This table gives the mean nearest-neighbour distance, density and band gap of 7 crystals that contain cadmium. The figures were calculated, using PBE within the unnamed code. Bear in mind that the mean atomic mass is a property of the formula alone and not an output of the calculations.

| crystal | structure | mean nearest-neighbour distance (Å) | density (g/cm³) | band gap (eV) | mean atomic mass (u) |
|---|---|---|---|---|---|
| CdTe | NiAs type | 3.08 | 6.85 | 0.000 | 120.0 |
| Mg3CdHgSe5 | Imm2 | 2.62 | 4.60 | 1.118 | 78.1 |
| Zn4Cd2Te2SeS3 | Cm | 2.48 | 4.95 | 0.284 | 76.4 |
| CdO | P4_2/mmc | 2.24 | 6.40 | 0.000 | 64.2 |
| CdCu3SeS3 | Amm2 | 2.33 | 4.91 | 0.000 | 59.8 |
| Mg3Cd3Se2S4 | P3m1 | 2.53 | 3.73 | 1.673 | 58.0 |
| Zn4CdSnO6 | Cm | 2.03 | 5.84 | 0.272 | 49.1 |

Of the crystals in the table, 4 contain selenium. Their band gap averages 0.769 eV, against 0.091 eV for the others. As a general trend, a crystal with a higher density tends to have a smaller band gap. One case running against this is Zn4CdSnO6, whose density (5.84 g/cm³) exceeds that of CdCu3SeS3 (4.91 g/cm³) while its band gap (0.272 eV) is larger than that of CdCu3SeS3 (0.000 eV).

With PBE, calculated band gaps tend to fall below the measured values. Calculations of this kind do not show whether all of these crystals can actually be made, and some of them exist only on paper.